Crystals of four elements: density, mean nearest-neighbour distance and elastic constant C12

Using Stillinger-Weber in LAMMPS 22 Jul 2025, we obtain the density, mean nearest-neighbour distance and elastic constant C12 of 12 crystals of four elements. The table below lists the results.

| crystal | structure | density (g/cm³) | mean nearest-neighbour distance (Å) | C12 (GPa) |
|---|---|---|---|---|
| Zn4TeSe2S | P3m1 | 5.1 | 2.449 | 72 |
| Zn2CdHgS4 | P-42m | 5.3 | 2.402 | 68 |
| Zn3Cd2Te2S3 | R3m | 5.1 | 2.464 | 66 |
| Zn5TeSe2S2 | I-4m2 | 4.9 | 2.435 | 55 |
| Zn2CdTeSe2 | P3m1 | 5.6 | 2.529 | 47 |
| CdHg3Se2S2 | P3m1 | 7.3 | 2.556 | 45 |
| Hg6TeSe4S | P3m1 | 8.2 | 2.624 | 39 |
| Zn3Cd2HgTe6 | P3m1 | 6.2 | 2.693 | 38 |
| CdHgSeS | R3m | 6.7 | 2.552 | 37 |
| ZnCd3Se3S | R3m | 5.4 | 2.488 | 36 |
| Cd5Te2Se2S | R3m | 5.7 | 2.639 | 31 |
| Cd2HgTe2Se | I-4m2 | 6.6 | 2.720 | 27 |

Zn4TeSe2S has the highest elastic constant C12 in the table, 72 GPa, and Cd2HgTe2Se has the lowest, 27 GPa. Crystals with a larger mean nearest-neighbour distance tend to have a lower elastic constant C12, though the relation is not strict. The tendency does not hold for CdHg3Se2S2 and ZnCd3Se3S. With 2.556 Å against 2.488 Å, CdHg3Se2S2 has the larger mean nearest-neighbour distance, yet its elastic constant C12 is higher: 45 GPa against 36 GPa. Likewise, Hg6TeSe4S has a larger mean nearest-neighbour distance than CdHgSeS (2.624 Å versus 2.552 Å) and still has an elastic constant C12 that is higher, with 39 GPa against 37 GPa.

Some of these crystals exist only on paper, and calculations of this kind do not show which of them can be made.